### Crystals that contain barium: calculated minimum direct gap and effective electron mass

The table lists the minimum direct gap and effective electron mass of 8 crystals that contain barium. We calculate all values with PBE in SIESTA 5.4.2. Before computing these values, we optimize the structures with r2SCAN.

```
crystal,minimum direct gap (eV),electron mass (mₑ)
Ba4Sn5PbO15 (P4/mmm),1.2,0.2
Ba2HfPbO6 (P4/mmm),0.7,0.2
Ba2ZrPbO6 (P4/mmm),0.7,0.2
Ba2TiPbO6 (P4/mmm),1.1,0.3
Ba2TiSnO6 (Pmm2),2.3,0.3
Ba2TiPbO6 (Amm2),1.1,0.5
Ba2ZrTiO6 (P4/mmm),2.3,0.6
Ba2HfTiO6 (Pmm2),2.7,1.6
```

We split the table into the 5 crystals that contain lead and the others. Their mean minimum direct gap is 1.0 eV and 2.4 eV, respectively. The minimum direct gap and the effective electron mass follow a common trend: where the minimum direct gap is larger, the effective electron mass is usually larger too. Compared with Ba2TiPbO6 (P4/mmm), Ba4Sn5PbO15 has a larger minimum direct gap (1.2 eV against 1.1 eV), yet a smaller effective electron mass (0.2 mₑ against 0.3 mₑ), contrary to the trend.